Using SevenNet with SevenNet-0, we obtained the transverse speed of sound, mean nearest-neighbour distance and density of 10 crystals of space group Cm, listed in the table below.

\begin{tabular}{lrrr}
\hline
crystal & transverse speed of sound (km/s) & mean nearest-neighbour distance (Å) & density (g/cm³) \\
\hline
MnFeNi & 3.51 & 2.40 & 8.8 \\
ScAlGaInO6 & 3.50 & 1.92 & 4.8 \\
Al2In3BP6 & 2.63 & 2.30 & 3.8 \\
ScAlGaInS6 & 2.42 & 2.39 & 3.6 \\
MoAsP & 2.37 & 2.44 & 7.0 \\
Fe2CoNi & 2.22 & 2.44 & 8.6 \\
In3SbAs2 & 1.60 & 2.71 & 5.4 \\
TaAgPt3 & 1.55 & 2.75 & 17.8 \\
TiCu4GeSe6 & 1.55 & 2.41 & 5.3 \\
ScAlGaInSe6 & 1.51 & 2.54 & 5.0 \\
\hline
\end{tabular}

MnFeNi reaches the highest transverse speed of sound in the table (3.51 km/s), while ScAlGaInSe6 has the lowest (1.51 km/s). As the transverse speed of sound grows, the mean nearest-neighbour distance tends to fall, though not in every case. MnFeNi and Al2In3BP6 go against this tendency. MnFeNi has the higher transverse speed of sound (3.51 km/s against 2.63 km/s), yet its mean nearest-neighbour distance, 2.40 Å, is larger than that of Al2In3BP6, 2.30 Å.